# Computed band gaps of crystals that contain oxygen

For 7 crystals that contain oxygen, the band gaps given here were obtained from calculations with r2SCAN, performed in the unnamed plane-wave code. The mean atomic mass follows from the formula of each compound and is included for reference, not as a calculated result.

| crystal | structure | band gap (eV) | mean atomic mass (u) |
|---|---|---|---|
| PbO2 | fluorite | 0.0 | 80 |
| Ta2O5 | Pmmn | 2.9 | 63 |
| CdO2 | Pn-3m | 0.0 | 48 |
| Nb2O5 | C2/c | 3.1 | 38 |
| TiO2 | P3_121 | 4.0 | 27 |
| Al2O3 | Pbcn | 6.6 | 20 |
| Al2SiO5 | Pnnm | 5.7 | 20 |

As a rule, though with some deviations, the crystals whose mean atomic mass is higher are those whose band gap is smaller. A counterexample is provided by Ta2O5 and CdO2. With a mean atomic mass of 63 u, Ta2O5 exceeds the 48 u of CdO2 in this respect, yet its band gap is larger: 2.9 eV, as opposed to 0.0 eV for CdO2.